In this table you will find 6 crystals of space group Cmmm. I computed their minimum direct gap, effective electron mass, volume per atom and density with PBEsol, running VASP.

```
crystal     minimum direct gap (eV)  electron mass (mₑ)  volume per atom (Å³)  density (g/cm³)
Ca3ZnF8                         5.6               0.594                14.627            3.194
Mg2AlTlBr8                      1.8               0.488                28.896            4.402
Sr3ZnO4                         1.9               0.294                15.359            5.301
Ba2SrTi3O9                      1.9               0.557                12.298            5.850
SnSeO4                          1.5               0.432                12.017            6.026
La3ScAl2O9                      3.2               0.549                11.488            6.356
```

At one end of the range in volume per atom stands Mg2AlTlBr8 with 28.896 Å³, at the other La3ScAl2O9 with 11.488 Å³. If I compare two crystals from the table, the one with the higher density more often than not has the smaller volume per atom. I would point to Mg2AlTlBr8 and Ca3ZnF8 as a case that goes against this. Although Mg2AlTlBr8 has the higher density (4.402 g/cm³, compared with 3.194 g/cm³), its volume per atom (28.896 Å³) is larger than that of Ca3ZnF8 (14.627 Å³). Although Mg2AlTlBr8 has the larger volume per atom, it is denser than Ca3ZnF8. The reason is that its atoms are heavier on average, 77 u against 28 u.